For 8 crystals of space group Cmc2_1, the table gives minimum direct gap, volume per atom and lattice parameter c. The values come from PBEsol calculations run in ABINIT.

| crystal | minimum direct gap (eV) | volume per atom (Å³) | c (Å) |
|---|---|---|---|
| Na2SiO3 | 4.242 | 12.9 | 4.811 |
| Si2N2O | 4.971 | 12.0 | 4.865 |
| NaSi2N3 | 4.329 | 10.6 | 4.878 |
| Na2GeO3 | 3.369 | 13.9 | 4.911 |
| Ge2N2O | 2.921 | 13.9 | 5.129 |
| Ti2N2O | 2.203 | 16.2 | 5.423 |
| BaZnF4 | 4.593 | 14.8 | 5.843 |
| Ga2BP3 | 1.393 | 16.8 | 5.929 |

Si2N2O and Ga2BP3 mark the two ends of the range in minimum direct gap, with 4.971 eV and 1.393 eV. As a rule, the entries with a larger minimum direct gap are those with a smaller volume per atom. Compare BaZnF4 with Na2SiO3. BaZnF4 has the larger minimum direct gap, 4.593 eV against 4.242 eV, and still its volume per atom of 14.8 Å³ is larger than the 12.9 Å³ of Na2SiO3. A mean minimum direct gap of 4.514 eV holds for the 3 crystals that contain silicon, against 2.896 eV for the rest.